Crystals of the CsCl type and their elastic constant C12, lattice parameter a and density

We tabulate the elastic constant C12, lattice parameter a and density for 10 crystals of the CsCl type. Every entry was calculated. The method is SevenNet-0, and the program is SevenNet.

```
crystal  C12 (GPa)  a (Å)  density (g/cm³)
BaZn          13.1  4.119              4.8
CaPd          49.6  3.533              5.5
MgAg          57.2  3.340              5.9
LiAg          39.5  3.184              5.9
ScAg          71.5  3.446              6.2
MgPd          88.1  3.187              6.7
NiGe         134.1  2.950              8.5
GdAg          58.3  3.683              8.8
CdAg          73.7  3.400              9.3
YIr          110.0  3.438             11.5
```

The elastic constant C12 ranges from 13.1 GPa to 134.1 GPa. The low end is BaZn. The high end is NiGe. Crystals with a higher density mostly have a higher elastic constant C12 as well. This is a tendency, not a strict rule. Compare GdAg with MgPd. The density is higher for GdAg, at 8.8 g/cm³ against 6.7 g/cm³. The elastic constant C12 of GdAg, 58.3 GPa, is nevertheless lower than that of MgPd, 88.1 GPa.